For 8 point defects in crystals that contain platinum, density of states near the Fermi level and maximum atomic spin moment were calculated with AM05, using VASP. The table gives the results. Geometries were taken from PBEsol relaxations done before these calculations.

| crystal | crystal structure | defect | DOS within 0.4 eV of the Fermi level (states/eV per atom) | max. spin moment of an atom (μB) |
|---|---|---|---|---|
| Ni7Pt | C2/m | 14.3% Pd | 1.510 | 0.74 |
| AlPt | P2_13 | 12.5% Mn | 0.327 | 3.11 |
| CuPt7 | Fm-3m | Co-doped, cell of 32 atoms | 1.212 | 2.17 |
| Fe4Ni7Pt5 | Cmm2 | 20% Ir | 1.029 | 3.01 |
| FeNi6Pt | Fm-3m | Cu-doped, cell of 32 atoms | 1.187 | 2.95 |
| Cu3Pt | Cu3Au type | 11.1% Fe | 0.507 | 2.90 |
| Ni3Pt | Cmmm | 16.7% Cu | 1.446 | 0.71 |
| VPt3 | Cu3Au type | 25% Ti | 0.984 | 1.34 |

1.510 states/eV per atom for Ni7Pt with 14.3% Pd is the highest density of states near the Fermi level listed. The lowest is 0.327 states/eV per atom, for AlPt with 12.5% Mn. The table shows a tendency: a higher density of states near the Fermi level goes mostly with a smaller maximum atomic spin moment.

Against the trend, Fe4Ni7Pt5 with 20% Ir has a higher density of states near the Fermi level than Cu3Pt with 11.1% Fe, 1.029 states/eV per atom against 0.507 states/eV per atom, and a maximum atomic spin moment that is larger, 3.01 μB against 2.90 μB. Mean density of states near the Fermi level: 1.293 states/eV per atom for the 4 crystals that contain nickel, 0.757 states/eV per atom for the others.